Calculated maximum atomic spin moment, mean nearest-neighbour distance and density for crystals that contain tin

Below are calculated maximum atomic spin moment, mean nearest-neighbour distance and density for 6 crystals that contain tin. Method: PBE, program: the unnamed code. Mean atomic mass comes from the formula alone, not from the calculations.

| crystal | mean atomic mass (u) | max. spin moment of an atom (μB) | mean nearest-neighbour distance (Å) | density (g/cm³) |
|---|---|---|---|---|
| La2CoSnO6 (Fm-3m) | 55.1 | 2.4 | 2.17 | 7.0 |
| MnCu2SnS4 (I-42m) | 53.6 | 3.9 | 2.35 | 4.3 |
| Mn3SnAs (R-3m) | 71.7 | 2.6 | 2.45 | 6.4 |
| Co7Sn4 (P-6m2) | 80.7 | 1.3 | 2.50 | 9.1 |
| Fe7Sn4 (P-6m2) | 78.7 | 2.5 | 2.53 | 8.4 |
| LuMn6Sn6 (P6/mmm) | 93.6 | 2.3 | 2.76 | 8.8 |

There is a rough trend. A higher mean atomic mass usually comes with a larger mean nearest-neighbour distance. Compare La2CoSnO6 and MnCu2SnS4: La2CoSnO6 has a mean atomic mass of 55.1 u and MnCu2SnS4 one of 53.6 u, so La2CoSnO6 has the higher mean atomic mass. Its mean nearest-neighbour distance is smaller, though: 2.17 Å for La2CoSnO6, 2.35 Å for MnCu2SnS4. The largest mean nearest-neighbour distance belongs to LuMn6Sn6 (2.76 Å), the smallest to La2CoSnO6 (2.17 Å).